### Transverse speed of sound and shear modulus of crystals that contain cadmium

This section reports the transverse speed of sound and shear modulus of 11 crystals that contain cadmium. The values were computed at the Stillinger-Weber level using LAMMPS.

| crystal | structure | transverse speed of sound (km/s) | shear modulus (GPa) |
|---|---|---|---|
| ZnCdSe2 | Pmc2_1 | 2.31 | 29.7 |
| ZnCd4Te3S2 | R3m | 2.11 | 24.5 |
| Cd2Hg2SeS3 | P3m1 | 2.15 | 29.8 |
| Cd2SeS | Pmn2_1 | 2.60 | 36.0 |
| ZnCd5Se4S2 | P3m1 | 2.49 | 33.6 |
| Zn2Cd2Se3S | Fmm2 | 2.48 | 32.7 |
| Cd3Hg3Te3SeS2 | Cm | 1.73 | 20.4 |
| Cd8Te6SeS | Cm | 1.98 | 22.6 |
| ZnCdHg2S4 | P-42m | 2.11 | 27.6 |
| ZnCd3Se4 | Pc | 2.35 | 31.3 |
| CdHg5Te2Se2S2 | C2 | 1.56 | 18.7 |

In general, the transverse speed of sound rises with the shear modulus, though not in every case. Cd2Hg2SeS3 and ZnCdSe2 run against this tendency. Cd2Hg2SeS3 has the higher shear modulus (29.8 GPa against 29.7 GPa), yet its transverse speed of sound is lower (2.15 km/s against 2.31 km/s). Averaged over the 4 crystals that contain tellurium, the shear modulus is 21.6 GPa. The remaining crystals average 31.5 GPa.